**Table of point defects in crystals that contain aluminium with maximum shift of a host atom and outward shift of the neighbours**

The numbers below are calculated, not measured: maximum shift of a host atom and outward shift of the neighbours for 6 point defects in crystals that contain aluminium, obtained with GFN1-xTB in tblite 0.8.0.

| crystal | crystal structure | defect | max. shift of a host atom (Å) | mean outward shift of neighbours (Å) |
|---|---|---|---|---|
| GaAl3As4 | R3m | As vacancy (site 2 of 4), −2% biaxial strain in the (0001) plane, cell of 31 atoms | 0.78 | −0.541 |
| Al2InP3 | P3m1 | P-on-In antisite, −2.4% biaxial strain in the (0001) plane, cell of 24 atoms | 0.18 | −0.103 |
| AlGa5As4P2 | R3 | Al-on-Ga antisite (next to 4 As), cell of 24 atoms | 0.08 | −0.062 |
| Ga3AlAs4 | P3m1 | Al-on-Ga antisite (site 1 of 3), cell of 32 atoms | 0.08 | −0.061 |
| Al2AsP | P3m1 | P-on-As antisite, cell of 36 atoms | 0.06 | −0.052 |
| GaAlP2 | P-4m2 | Ga-on-Al antisite, cell of 32 atoms | 0.06 | 0.062 |

Of all the entries, the As vacancy in GaAl3As4 has the smallest outward shift of the neighbours (−0.541 Å), while the Ga-on-Al antisite in GaAlP2 has the largest (0.062 Å). On the whole, maximum shift of a host atom and outward shift of the neighbours move in opposite directions here. Where the maximum shift of a host atom is larger, the outward shift of the neighbours is usually smaller.